Density and volume per atom calculated for crystals of space group Immm that contain oxygen

Listed here are 16 crystals of space group Immm that contain oxygen together with their density and volume per atom, which were obtained from PBEsol calculations in ABINIT 10.8.3.

| crystal | density (g/cm³) | volume per atom (Å³) |
|---|---|---|
| W3GeO8 | 9.8 | 10.628 |
| W3SnO8 | 9.6 | 11.482 |
| Hf3TiO8 | 8.3 | 11.822 |
| Hf2TiSnO8 | 7.6 | 11.827 |
| WSn3O8 | 7.5 | 12.344 |
| HfSn3O8 | 7.5 | 12.304 |
| WGe3O8 | 7.3 | 10.094 |
| HfSi2GeO8 | 6.4 | 9.380 |
| SiGeSn2O8 | 6.2 | 10.366 |
| Si2GeSnO8 | 5.6 | 9.286 |
| GaO | 5.3 | 13.472 |
| Si3GeO8 | 4.8 | 8.204 |
| TiSi2GeO8 | 4.8 | 8.843 |
| Ca2MgO3 | 3.5 | 12.198 |
| K2ZnO2 | 3.4 | 17.275 |
| AlO | 2.8 | 12.595 |

- No clear relation between the density and the volume per atom is apparent in this table.
- All densities here are computed as the mean atomic mass over the volume per atom. Masses are in u and volumes in Å³, so a factor of 1.6605 converts the quotient to g/cm³.
- With 17.275 Å³, K2ZnO2 shows the largest volume per atom in the table, while the smallest volume per atom, 8.204 Å³, belongs to Si3GeO8.